The following table lists 10 point defects in crystals that contain silicon together with their maximum gap near the Fermi level, maximum shift of a host atom, defect formation energy and outward shift of the neighbours, values that were obtained from LDA calculations carried out in CP2K.

```
crystal   crystal structure                                                       defect  max. gap near the Fermi level (eV)  max. shift of a host atom (Å)  defect formation energy (eV)  mean outward shift of neighbours (Å)
SnSiO4             I4_1/amd                                  O vacancy, cell of 35 atoms                                 2.2                          0.530                           4.9                                -0.205
SiO2                     C2                    O vacancy (site 5 of 5), cell of 23 atoms                                 6.0                          0.420                           5.5                                -0.164
SiSe2                  Ibam                                 Se vacancy, cell of 47 atoms                                 1.3                          0.362                           1.5                                -0.049
SiC                  P6_3mc             C-on-Si antisite (site 2 of 2), cell of 32 atoms                                 1.5                          0.210                           4.3                                -0.182
Si3Sn                    R3            Si-on-Sn antisite (site 3 of 3), cell of 24 atoms                                 0.3                          0.162                           0.4                                -0.159
SiGe9                   I-4                          Ge-on-Si antisite, cell of 40 atoms                                 0.4                          0.035                           0.0                                 0.035
SiGe3                P6_3mc  Si-on-Ge antisite (next to 1 Ge and 3 Si), cell of 32 atoms                                 0.3                          0.034                          -0.1                                -0.027
Si2Ge                  P3m1            Si-on-Ge antisite (site 2 of 4), cell of 36 atoms                                 0.5                          0.034                           0.0                                -0.032
SiGe                   Imm2  Si-on-Ge antisite (next to 3 Ge and 1 Si), cell of 32 atoms                                 0.4                          0.030                           0.0                                -0.030
Si3Ge3N8               R-3m          N vacancy (next to 3 Ge and 1 Si), cell of 27 atoms                                 1.2                          0.028                           4.3                                 0.005
```

Looking across the table, the maximum shift of a host atom is mostly smaller where the outward shift of the neighbours is larger, even if this does not hold for every pair of crystals. An exception can be seen in the Ge-on-Si antisite in SiGe9 compared with the Si-on-Ge antisite in SiGe, since the Ge-on-Si antisite in SiGe9 has a larger outward shift of the neighbours (0.035 Å as opposed to -0.030 Å) but a larger maximum shift of a host atom (0.035 Å as opposed to 0.030 Å). The mean maximum shift of a host atom is 0.032 Å among the 5 crystals that contain germanium and 0.337 Å among those that do not. The largest maximum shift of a host atom in the table is found for the O vacancy in SnSiO4, namely 0.530 Å, and the smallest for the N vacancy in Si3Ge3N8, namely 0.028 Å. All defects are treated as neutral, with their energies given for the exchange of atoms with the pure elements.